## Computed density of states near the Fermi level, work function and mean nearest-neighbour distance of selected films that contain aluminium

The table lists the density of states near the Fermi level, work function and mean nearest-neighbour distance of 12 films that contain aluminium, calculated with PBEsol in VASP 6.6.1.

\begin{tabular}{lrrrrr}
\hline
crystal & crystal structure & film & DOS within 0.2 eV of the Fermi level (states/eV per atom) & work function (eV) & mean nearest-neighbour distance (Å) \\
\hline
Al2CoIr(110) & Heusler & 6.2 Å & 0.7 & 5.0 & 2.49 \\
Al3Ni2Rh(001) & C2/m & 12.4 Å & 0.5 & 4.9 & 2.46 \\
AlFe3(110) & Fm-3m & 8.0 Å & 0.9 & 4.8 & 2.41 \\
AlGaAu(110) & – & 11 Å, Al at the surface & 0.3 & 4.6 & 2.58 \\
TiAl5AgW2(010) & Fmm2 & 6.7 Å & 0.8 & 4.4 & 2.64 \\
Al3Ni(010) & C2/m & 5.6 Å & 0.6 & 4.4 & 2.52 \\
AlCo(10-10) & R-3m & 5.4 Å & 0.9 & 4.3 & 2.37 \\
Al3Ni5Sn2(110) & – & 10 Å, Sn at the surface & 0.5 & 4.3 & 2.46 \\
TiAl2Co(11-20) & R3m & 5.7 Å & 1.0 & 3.9 & 2.39 \\
Ta2AlC(11-20) & R-3m & 9.2 Å & 0.6 & 3.9 & 2.30 \\
Sc3Al(111) & – & 10 Å, Sc at the surface & 1.5 & 3.8 & 3.01 \\
YAl(110) & CsCl type & 12.6 Å & 0.5 & 3.5 & 3.07 \\
\hline
\end{tabular}

In this set, the mean nearest-neighbour distance is no guide to the density of states near the Fermi level. Range of the mean nearest-neighbour distance: from 2.30 Å for Ta2AlC(11-20) to 3.07 Å for YAl(110).